Calculated band gap and minimum optical phonon frequency for 8 crystals of space group I-4m2 that contain sulfur are given in the table. The calculations used r2SCAN as implemented in VASP.

| crystal | band gap (eV) | min. optical phonon at Γ (cm⁻¹) |
|---|---|---|
| Mg3Be2Se4S | 3.386 | 49 |
| Be2Cd3Se4S | 1.498 | 26 |
| Hg3TeS2 | 0.000 | 12 |
| Cd3Se2S | 1.146 | 40 |
| Cd3TeS2 | 0.988 | 38 |
| Mg4CdSe3S2 | 2.649 | 43 |
| Cd2HgS3 | 0.882 | 29 |
| Be4CdSe3S2 | 2.590 | 50 |

Hg3TeS2 shows the smallest band gap (0.000 eV), and Mg3Be2Se4S the largest (3.386 eV). There is a general tendency for the minimum optical phonon frequency to be higher in crystals whose band gap is larger, with some departures. An exception is Be2Cd3Se4S: its band gap (1.498 eV) is larger than that of Cd3TeS2 (0.988 eV), yet its minimum optical phonon frequency (26 cm⁻¹) is lower than that of Cd3TeS2 (38 cm⁻¹). A mean band gap of 2.254 eV is found for the 5 crystals that contain selenium, compared with 0.623 eV for the remainder.